Reading a table of crystals with the rock-salt structure: lattice parameter a and density

The lattice parameter a and density of 12 crystals with the rock-salt structure appear in the table that follows. They come from calculations with PBEsol+SOC, carried out in VASP 6.6.1. The mean atomic mass is simply worked out from the formula, and so stands apart from the calculated values.

| crystal | a (Å) | mean atomic mass (u) | density (g/cm³) |
|---|---|---|---|
| SnSe | 5.95 | 99 | 6.25 |
| NaCl | 5.60 | 29 | 2.21 |
| ZrN | 4.55 | 53 | 7.40 |
| GeSe | 5.57 | 76 | 5.83 |
| PbSe | 6.08 | 143 | 8.44 |
| RbF | 5.60 | 52 | 3.95 |
| PbTe | 6.43 | 167 | 8.35 |
| ZrC | 4.67 | 52 | 6.73 |
| LiCl | 5.07 | 21 | 2.16 |
| GeTe | 5.91 | 100 | 6.43 |
| HfC | 4.60 | 95 | 12.97 |
| SnTe | 6.29 | 123 | 6.57 |

Looking down the lattice parameter a column, the values run from 4.55 Å for ZrN up to 6.43 Å for PbTe. Crystals with a higher mean atomic mass tend, on the whole, to have a larger lattice parameter a as well.

Compare HfC with NaCl. The mean atomic mass of HfC is higher (95 u against 29 u), while its lattice parameter a is smaller (4.60 Å against 5.60 Å). The mean atomic mass hardly distinguishes ZrN (53 u) from RbF (52 u), yet their lattice parameters a differ markedly, at 4.55 Å and 5.60 Å.